For 12 crystals that contain nickel, density of states near the Fermi level and net spin moment per atom were calculated with FLEUR at the PBE level, and the results are collected below. All structures come from an earlier relaxation with PBEsol.

| crystal | structure | DOS within 0.2 eV of the Fermi level (states/eV per atom) | net moment per atom (μB) |
|---|---|---|---|
| MnFeNiPt | P4mm | 0.749 | 1.8 |
| Fe2NiPt | P2/m | 0.841 | 1.6 |
| Mn3Ni2PtSb3 | P3m1 | 0.246 | 1.3 |
| Fe2CoNi5 | Pmmm | 0.622 | 1.3 |
| Co5Ni4Pd | P3m1 | 1.009 | 1.1 |
| FeNi3 | P4/mmm | 1.189 | 1.1 |
| Ni3Pd | Cmmm | 1.583 | 0.6 |
| Ni2Pt | CdI2 type | 1.512 | 0.5 |
| NiPt3 | C2/c | 1.604 | 0.3 |
| GaCo2NiN | P4/mmm | 0.648 | 0.3 |
| Ni2CuIr3 | P3m1 | 1.289 | 0.3 |
| PrNi2Si3 | P6/mmm | 1.768 | 0.0 |

Among these crystals, PrNi2Si3 has the highest density of states near the Fermi level (1.768 states/eV per atom) and Mn3Ni2PtSb3 the lowest (0.246 states/eV per atom). In general, the density of states near the Fermi level is lower where the net spin moment per atom is larger, with some exceptions. For FeNi3 and GaCo2NiN, things go the other way: FeNi3 leads in net spin moment per atom with 1.1 μB against 0.3 μB, but its density of states near the Fermi level is higher, at 1.189 states/eV per atom compared with 0.648 states/eV per atom. For the rest of the table the mean density of states near the Fermi level is 1.198 states/eV per atom, whereas the 3 crystals that contain cobalt average 0.760 states/eV per atom.